### Table of lattice parameter a, elastic constant C44 and density for crystals with the antifluorite structure

The table lists the lattice parameter a, elastic constant C44 and density of 12 crystals with the antifluorite structure, calculated with LDA in VASP 6.6.1.

```
crystal,a (Å),C44 (GPa),density (g/cm³)
Mg2Pb,6.7513,28.2,5.5
Mg2Sn,6.6677,33.6,3.7
Rb2Te,8.2777,5.6,3.5
K2Te,7.9401,7.3,2.7
Li2S,5.5723,37.5,1.8
Cs2Te,8.6370,3.7,4.1
Na2Te,7.1109,13.0,3.2
Mg2C,5.3668,62.9,2.6
Na2Se,6.6415,16.9,2.8
Be2C,4.2792,222.2,2.5
Ag2Se,6.2165,2.3,8.1
Li2Se,5.8580,31.5,3.1
```

- No crystal in the table exceeds the density of Ag2Se, which is 8.1 g/cm³. None falls below that of Li2S, which is 1.8 g/cm³.
- The elastic constant C44 and the density broadly move in opposite directions across the table.
- Mg2Sn and K2Te depart from this. Mg2Sn has the higher elastic constant C44 (33.6 GPa against 7.3 GPa), yet its density is higher (3.7 g/cm³ against 2.7 g/cm³).
- A further exception is Mg2Pb, which has a higher elastic constant C44 than Rb2Te (28.2 GPa against 5.6 GPa), yet its density is higher: 5.5 g/cm³ against 3.5 g/cm³.
- The series Na2Te 3.2 g/cm³, K2Te 2.7 g/cm³, Rb2Te 3.5 g/cm³, Cs2Te 4.1 g/cm³ shows no steady trend in density down the group.